### Calculated lattice parameter a and maximum zone-centre phonon frequency without LO shift of crystals of space group P3m1 that contain nitrogen

Below are 7 crystals of space group P3m1 that contain nitrogen with their lattice parameter a and maximum zone-centre phonon frequency without LO shift. The values come from PBE+rVV10L calculations run in VASP.

```
crystal  a (Å)  max. phonon at Γ, no LO shift (cm⁻¹)
Zn2IN     3.64                                   574
Zn2BrN    3.52                                   576
Zn2NCl    3.46                                   579
ScAlN2    3.34                                   659
InAlN2    3.33                                   698
GaAlN2    3.16                                   690
AlBN2     2.86                                  1006
```

Zn2IN has the largest lattice parameter a in the table, 3.64 Å. The smallest lattice parameter a belongs to AlBN2, at 2.86 Å. Where the maximum zone-centre phonon frequency without LO shift is higher, the lattice parameter a is mostly smaller. Compare InAlN2 with GaAlN2. With 698 cm⁻¹ against 690 cm⁻¹, InAlN2 has the higher maximum zone-centre phonon frequency without LO shift. Its lattice parameter a, however, is larger, at 3.33 Å against 3.16 Å. Of the crystals listed, 3 contain zinc. Their mean lattice parameter a is 3.54 Å, while the remaining crystals average 3.17 Å.